Here you'll find 10 silicon vacancies. For each, the maximum shift of a host atom, defect formation energy and outward shift of the neighbours were calculated with PET-OMat-S in UPET.

```
crystal    crystal structure                                                     defect  max. shift of a host atom (Å)  defect formation energy (eV)  mean outward shift of neighbours (Å)
ZrTi3Si8                Amm2       Si vacancy (next to 4 Si and 4 Ti), cell of 35 atoms                          0.113                           1.4                                -0.015
TiReSi                 P-62m                 Si vacancy (6-fold site), cell of 26 atoms                          0.141                           3.5                                -0.082
W2Si3Ge                 Amm2  Si vacancy (next to 3 Ge, 2 Si and 5 W), cell of 35 atoms                          0.162                           1.6                                -0.016
Si3Ge4Sn               P-4m2                 Si vacancy (site 2 of 2), cell of 31 atoms                          0.203                           2.4                                -0.186
Si9Ge5                   R3m                 Si vacancy (site 5 of 9), cell of 41 atoms                          0.261                           2.7                                -0.250
TiMoSi2C4               P3m1                 Si vacancy (site 2 of 2), cell of 31 atoms                          0.278                           4.0                                 0.236
Si2GeO6                   C2                               Si vacancy, cell of 35 atoms                          0.535                          15.4                                -0.061
Si11Ge                  Pmm2                 Si vacancy (site 5 of 7), cell of 23 atoms                          0.592                           3.3                                -0.231
Si11Ge3                   Cm               Si vacancy (site 10 of 11), cell of 55 atoms                          0.618                           3.4                                -0.311
Si5Ge2C3                  Cm                 Si vacancy (site 5 of 5), cell of 29 atoms                          1.813                          -0.1                                 0.044
```

There is no clear connection between the defect formation energy and the outward shift of the neighbours for these crystals. The largest outward shift of the neighbours in the table belongs to the Si vacancy in TiMoSi2C4, at 0.236 Å, and the smallest outward shift of the neighbours belongs to the Si vacancy in Si11Ge3, at -0.311 Å.

The defect energies are for neutral defects, with atoms taken from or given to the pure elements.